Computed change in volume per atom and maximum gap near the Fermi level of selected point defects in crystals that contain selenium

The table below lists the change in volume per atom and maximum gap near the Fermi level of 7 point defects in crystals that contain selenium. All values were calculated with r2SCAN in the unnamed plane-wave code.

\begin{tabular}{lrrrr}
\hline
crystal & crystal structure & defect & change in volume (\%) & max. gap near the Fermi level (eV) \\
\hline
PbSe & rock salt & Gd-doped, cell of 32 atoms & -0.41 & 0.77 \\
CdCu2GeSe4 & I-42m & Al-doped, cell of 32 atoms & -0.18 & 0.34 \\
MgSe & R3m & I-doped, cell of 24 atoms & 2.80 & 2.19 \\
Ag2SeO4 & Fddd & Zn-doped, cell of 28 atoms & -4.24 & 0.57 \\
Cd3Se2S & Cm & 12.5\% Br & 2.61 & 1.17 \\
Cd4SeS3 & P3m1 & 11.1\% P & -0.34 & 1.12 \\
KNaSe & half-Heusler & Sb-doped, cell of 24 atoms & 3.37 & 1.42 \\
\hline
\end{tabular}

In most cases, a larger maximum gap near the Fermi level goes together with a larger change in volume per atom. The trend does not hold for Gd-doped PbSe and Al-doped CdCu2GeSe4. Although Gd-doped PbSe has the larger maximum gap near the Fermi level of the two (0.77 eV against 0.34 eV), its change in volume per atom is smaller than that of Al-doped CdCu2GeSe4 (-0.41 % against -0.18 %).